**Table of change in volume per atom and distance to the site's neighbours for point defects in crystals that contain arsenic**

We now look at 12 point defects in crystals that contain arsenic. Their change in volume per atom and distance to the site's neighbours, as given below, come from SevenNet-l3i5 calculations carried out in SevenNet.

<table>
<tr><th>crystal</th><th>crystal structure</th><th>defect</th><th>change in volume (%)</th><th>mean distance to neighbours (Å)</th></tr>
<tr><td>GaInAsP</td><td>R3m</td><td>Sn-doped, cell of 32 atoms</td><td>2.0</td><td>2.70</td></tr>
<tr><td>Al2AsN</td><td>Cm</td><td>Sn-doped, cell of 32 atoms</td><td>1.7</td><td>2.23</td></tr>
<tr><td>MgVAs2</td><td>P6_3/mmc</td><td>Ga-doped, cell of 32 atoms</td><td>1.6</td><td>2.77</td></tr>
<tr><td>Al2AsP</td><td>R3m</td><td>Se-doped, cell of 28 atoms</td><td>1.4</td><td>2.57</td></tr>
<tr><td>Ga3Sb2As</td><td>P3m1</td><td>Ge-doped, cell of 24 atoms</td><td>0.9</td><td>2.68</td></tr>
<tr><td>AlB3As2P2</td><td>R3m</td><td>Ge-doped, cell of 32 atoms</td><td>0.0</td><td>2.11</td></tr>
<tr><td>Al3Ga3As5P</td><td>P3m1</td><td>Si-doped, cell of 48 atoms</td><td>0.0</td><td>2.42</td></tr>
<tr><td>Ga2In3As3P2</td><td>R3m</td><td>11.1% Si</td><td>-0.1</td><td>2.51</td></tr>
<tr><td>AlIn2Sb2As</td><td>P3m1</td><td>25% Mg</td><td>-1.2</td><td>2.72</td></tr>
<tr><td>AlGa2As3</td><td>I-4m2</td><td>Ni-doped, cell of 30 atoms</td><td>-1.7</td><td>2.33</td></tr>
<tr><td>In2AsP</td><td>R3m</td><td>25% Si</td><td>-5.0</td><td>2.51</td></tr>
<tr><td>InAs</td><td>zinc blende</td><td>25% Mn</td><td>-7.2</td><td>2.48</td></tr>
</table>

Knowing the distance to the site's neighbours of a crystal here tells us little about its change in volume per atom. The 5 crystals that contain indium have a mean change in volume per atom of -2.3 %, while the others have a mean of 0.6 %. For the change in volume per atom, the two extremes are Sn-doped GaInAsP, at 2.0 %, and InAs with 25% Mn, at -7.2 %.